**Crystals of space group P4/mmm, calculated elastic constant C33, Young's modulus and volume per atom**

The elastic constant C33, Young's modulus and volume per atom of 21 crystals of space group P4/mmm in this table come from MACE-MPA-0 calculations in MACE 0.3.16. The mean atomic mass is not a calculated result. It follows from the formula.

| crystal | C33 (GPa) | mean atomic mass (u) | Young's modulus (GPa) | volume per atom (Å³) |
|---|---|---|---|---|
| HfNbMo2N4 | 556.51 | 65 | 145.27 | 11.06 |
| ZrMoN2 | 552.91 | 54 | 247.26 | 11.31 |
| ZrVC2 | 552.89 | 42 | 376.90 | 11.15 |
| TiVB2 | 539.69 | 30 | 357.97 | 10.66 |
| Mn2ReSnC | 391.75 | 85 | 164.43 | 12.85 |
| LuYAl2O6 | 368.50 | 41 | 332.32 | 10.00 |
| CsLuTi2O6 | 353.48 | 50 | 140.34 | 12.29 |
| PtRuW6 | 304.62 | 175 | 113.13 | 15.64 |
| Fe4Co3Rh | 292.75 | 63 | 255.78 | 12.22 |
| FeNi5PdRe | 288.31 | 80 | 236.41 | 12.19 |
| SrCaSn2O6 | 282.83 | 46 | 208.42 | 13.67 |
| AgRh3 | 217.85 | 104 | 197.13 | 15.04 |
| V13Cu3 | 206.24 | 53 | 141.82 | 13.00 |
| Fe5Co2Pd3 | 206.12 | 72 | 166.42 | 13.12 |
| AlCu2Mo | 171.56 | 63 | 153.65 | 13.26 |
| Al4NiCu2Pt | 161.54 | 61 | 91.61 | 13.17 |
| TiCu | 146.37 | 56 | 91.25 | 14.43 |
| BaHfSO2 | 135.00 | 76 | 140.29 | 18.30 |
| Mg5ZnS6 | 120.46 | 32 | 115.58 | 17.56 |
| TiAlAg2 | 116.53 | 73 | 84.77 | 16.76 |
| SrMgTe2 | 80.12 | 92 | 58.18 | 33.05 |

The elastic constant C33 is highest for HfNbMo2N4, at 556.51 GPa, and lowest for SrMgTe2, at 80.12 GPa. The elastic constant C33 and the volume per atom tend to move in opposite directions: a higher elastic constant C33 mostly comes with a smaller volume per atom. An exception: PtRuW6 has a higher elastic constant C33 than Fe5Co2Pd3 (304.62 GPa against 206.12 GPa), while its volume per atom is larger (15.64 Å³ against 13.12 Å³). Averaged over the 3 crystals that contain vanadium, the elastic constant C33 is 432.94 GPa. The remaining crystals average 263.73 GPa.